The minimum direct gap, effective hole mass, effective electron mass and volume per atom given here for 11 crystals that contain caesium came from SCAN calculations run in VASP.

| crystal | minimum direct gap (eV) | hole mass (mₑ) | electron mass (mₑ) | volume per atom (Å³) |
|---|---|---|---|---|
| Cs2PtCl6 (Fm-3m) | 2.4 | 3.53 | 0.9 | 29.92 |
| CsLi2Sb (Heusler) | 1.5 | 0.25 | 0.4 | 28.31 |
| CsAu3Se2 (P-3m1) | 2.4 | 0.56 | 0.3 | 30.73 |
| Cs2AgBiBr6 (Fm-3m) | 2.5 | 0.36 | 0.3 | 35.99 |
| CsMnSb (P4/nmm) | 0.9 | 0.63 | 0.3 | 33.88 |
| CsPbCl3 (cubic perovskite) | 2.3 | 0.20 | 0.3 | 35.77 |
| CsPbI2Br (P4/mmm) | 1.6 | 0.15 | 0.2 | 46.99 |
| CsGeBr3 (cubic perovskite) | 0.6 | 0.06 | 0.1 | 33.57 |
| CsGeI2Br (P4/mmm) | 0.5 | 0.05 | 0.1 | 39.33 |
| CsGeI3 (cubic perovskite) | 0.5 | 0.04 | 0.1 | 41.25 |
| CsSnI2Br (P4/mmm) | 0.4 | 0.04 | 0.1 | 45.13 |

- Of all entries, CsPbI2Br had the largest volume per atom, at 46.99 Å³, and CsLi2Sb the smallest, at 28.31 Å³.
- In most pairs of crystals, the one with the larger effective electron mass had the smaller volume per atom.
- An example that did not follow was Cs2AgBiBr6 against CsGeBr3. The effective electron mass was 0.3 mₑ for Cs2AgBiBr6 and 0.1 mₑ for CsGeBr3, yet the volume per atom of Cs2AgBiBr6 (35.99 Å³) was larger than that of CsGeBr3 (33.57 Å³).
- For the series CsGeI2Br 39.33 Å³, CsSnI2Br 45.13 Å³, CsPbI2Br 46.99 Å³, where one element was replaced by the next heavier one in its group each time, the volume per atom rose throughout.